Calculations with PBE in Quantum ESPRESSO give the work function and surface energy of the 13 films with (001) faces that contain copper listed here.

| crystal | crystal structure | film | work function (eV) | surface energy (J/m²) |
|---|---|---|---|---|
| Ni2Cu3(001) | C2/m | 12.0 Å | 4.5 | 2.28 |
| Co3Cu2(001) | Immm | 19.0 Å | 4.5 | 1.73 |
| Al3Ni2Cu2(001) | C2/m | 17.6 Å | 4.4 | 1.72 |
| Cu(001) | fcc | 9.1 Å | 4.5 | 1.47 |
| Al2Cu3(001) | C2/m | 8.6 Å | 4.3 | 1.39 |
| AlCu5(001) | P2/m | 12.6 Å | 4.9 | 1.36 |
| Ni2CuSn(001) | Cmcm | 8.6 Å | 4.7 | 1.13 |
| NiCu2Sn(001) | Cmcm | 8.7 Å | 4.6 | 0.99 |
| CuAu4(001) | C2/m | 5.8 Å | 5.1 | 0.76 |
| CuAuSn2(001) | Pnnm | 6.5 Å | 4.4 | 0.73 |
| Sr2CuO3(001) | Immm | 12.7 Å | 2.2 | 0.59 |
| CuF2(001) | P2_1/c | 4.7 Å | 7.4 | 0.59 |
| CuAgSn(001) | I4/mmm | 6.4 Å | 4.0 | 0.39 |

There is no obvious connection here between the work function and the surface energy. The largest work function in the table belongs to CuF2(001) (7.4 eV), the smallest to Sr2CuO3(001) (2.2 eV).